Using VASP at the HSE06 level, we calculated the band gaps of 15 crystals that contain tin. The values are listed below. Structural relaxation was done beforehand, with r2SCAN. No calculation was needed for the mean atomic mass, which is obtained from the formula.

```
crystal       structure  band gap (eV)  mean atomic mass (u)
ZnSnSb2           I-42d           0.50                 106.9
Ge4SnC5           I-4m2           2.19                  46.9
SnSiO4             Cmmm           4.07                  35.1
SnSiO4             P321           4.17                  35.1
SnSe2             I-42d           2.20                  92.2
Ag2HgSnTe4         Pmm2           0.00                 130.7
Si5Sn3Pb6           R3m           0.00                 124.3
Ge4SnC             P2_1           1.01                  70.2
Sn6Te2SeS3         C2/m           0.00                  95.2
ZrSn3O8           I-42m           3.47                  47.9
Sc2SnPbO6            R3           3.53                  51.2
ZrSnS4             Imma           1.18                  56.4
CdAg2SnSe2S2       Fmm2           0.93                  83.6
Ti2SnPbO6          P4mm           1.95                  51.8
ZrPt2SnS8          C2/m           1.44                  71.4
```

If the crystals are compared in pairs, the one with the larger band gap usually has the lower mean atomic mass. Compare SnSe2 with ZrSnS4: SnSe2 has the larger band gap (2.20 eV against 1.18 eV) but the higher mean atomic mass (92.2 u against 56.4 u). A further exception is Sc2SnPbO6 compared with Ge4SnC5: Sc2SnPbO6 has the larger band gap (3.53 eV against 2.19 eV), yet its mean atomic mass is higher (51.2 u against 46.9 u).